The calculations cover 9 crystals that contain germanium. They were run with PBE in GPAW. The table collects the resulting effective hole mass and band gap.

```
crystal    structure  hole mass (mₑ)  band gap (eV)
MgCdGe2P4        I-4             0.2           1.17
HfGeSn2N4         Cm             0.6           1.32
GeSe4C            Cc             1.0           1.20
Ge5Se2S3        Imm2             0.1           0.64
Si7GeSn2          Cm             0.2           0.39
Si3Ge3N8        Imm2             0.8           2.10
Si4GeSn        I-4m2             0.1           0.30
GeSnN2        P2_1/c             0.7           1.17
Si14GeSn        Amm2             0.2           0.43
```

The effective hole mass and the band gap tend to go together. A larger effective hole mass mostly comes with a larger band gap. One exception is Si7GeSn2 against Ge5Se2S3. Si7GeSn2 has the larger effective hole mass (0.2 mₑ against 0.1 mₑ). Yet its band gap is smaller: 0.39 eV against 0.64 eV. Of all crystals in the table, Si3Ge3N8 has the largest band gap, at 2.10 eV. The smallest band gap belongs to Si4GeSn, at 0.30 eV. Among the crystals that contain nitrogen, 3 in all, the mean band gap is 1.53 eV. Among the remaining ones it is 0.69 eV.